**Crystals that contain oxygen: minimum direct gap and effective hole mass**

The table lists the minimum direct gap and effective hole mass of 7 crystals that contain oxygen, calculated with PBEsol in VASP 6.6.1. Unlike the other columns, the mean atomic mass follows from the formula rather than from the calculations.

| crystal | structure | mean atomic mass (u) | minimum direct gap (eV) | hole mass (mₑ) |
|---|---|---|---|---|
| SrZr3Pb2O9 | Amm2 | 61.31 | 3.344 | 1.696 |
| BaMo2Se2O11 | Cmc2_1 | 41.45 | 2.479 | 3.734 |
| Rb2CO3 | P6_3/mcm | 38.49 | 3.817 | 2.684 |
| KAgH2O2 | Pma2 | 30.16 | 1.341 | 1.392 |
| TiSi2SnO8 | Immm | 29.23 | 1.912 | 1.597 |
| LaN3O6 | R3m | 27.69 | 2.276 | 2.737 |
| Na2NiO2 | Immm | 27.33 | 1.049 | 3.494 |

A larger minimum direct gap usually goes with a higher mean atomic mass in this set. One exception is LaN3O6 compared with KAgH2O2. Its minimum direct gap is larger (2.276 eV against 1.341 eV), while its mean atomic mass is lower (27.69 u against 30.16 u). Rb2CO3 has the largest minimum direct gap in the table, at 3.817 eV, and Na2NiO2 the smallest, at 1.049 eV.

Calculations of this kind do not show whether all of these crystals can be made, and some of them exist only on paper.